Table of lattice parameter a and density for crystals of space group P3m1 that contain nitrogen

For 19 crystals of space group P3m1 that contain nitrogen, we calculated the lattice parameter a and density with r2SCAN+rVV10, using VASP 6.6.1, and gathered the results in the table. Calculations like these cannot tell us whether all of these crystals can actually be made, and some of them exist only on paper.

```json
[
  {"crystal": "ZrHfTi2Nb2N6", "a (Å)": 3.11, "density (g/cm³)": 8.2},
  {"crystal": "Al2GaP2N", "a (Å)": 3.60, "density (g/cm³)": 3.3},
  {"crystal": "AlB5Sb2N4", "a (Å)": 2.80, "density (g/cm³)": 4.3},
  {"crystal": "Ga3SbN2", "a (Å)": 3.16, "density (g/cm³)": 6.0},
  {"crystal": "Ga2PN", "a (Å)": 3.51, "density (g/cm³)": 5.0},
  {"crystal": "GaB5SbN5", "a (Å)": 2.66, "density (g/cm³)": 4.3},
  {"crystal": "Ga3Sb2As3N4", "a (Å)": 3.15, "density (g/cm³)": 5.9},
  {"crystal": "AlIn3N4", "a (Å)": 3.42, "density (g/cm³)": 6.2},
  {"crystal": "Al3B3As2N4", "a (Å)": 2.95, "density (g/cm³)": 3.9},
  {"crystal": "HfTiNbN3", "a (Å)": 3.11, "density (g/cm³)": 9.4},
  {"crystal": "GaB5AsN5", "a (Å)": 2.61, "density (g/cm³)": 3.9},
  {"crystal": "Al2PN", "a (Å)": 3.47, "density (g/cm³)": 2.8},
  {"crystal": "InBSbN", "a (Å)": 3.41, "density (g/cm³)": 6.2},
  {"crystal": "GaBiN2", "a (Å)": 3.33, "density (g/cm³)": 8.0},
  {"crystal": "CrMoCN", "a (Å)": 2.80, "density (g/cm³)": 7.8},
  {"crystal": "Al2GaB3N6", "a (Å)": 2.80, "density (g/cm³)": 4.1},
  {"crystal": "AlB3Sb2N2", "a (Å)": 2.76, "density (g/cm³)": 4.7},
  {"crystal": "ScAlInN3", "a (Å)": 3.12, "density (g/cm³)": 5.9},
  {"crystal": "Al4In2Sb3N3", "a (Å)": 3.24, "density (g/cm³)": 5.5}
]
```

In this set, the lattice parameter a does not follow the density in any obvious way. No crystal in the table exceeds the lattice parameter a of Al2GaP2N, at 3.60 Å, and none falls below that of GaB5AsN5, at 2.61 Å. Split the table in two. The 3 crystals that contain phosphorus average 3.53 Å in lattice parameter a, the others 3.03 Å.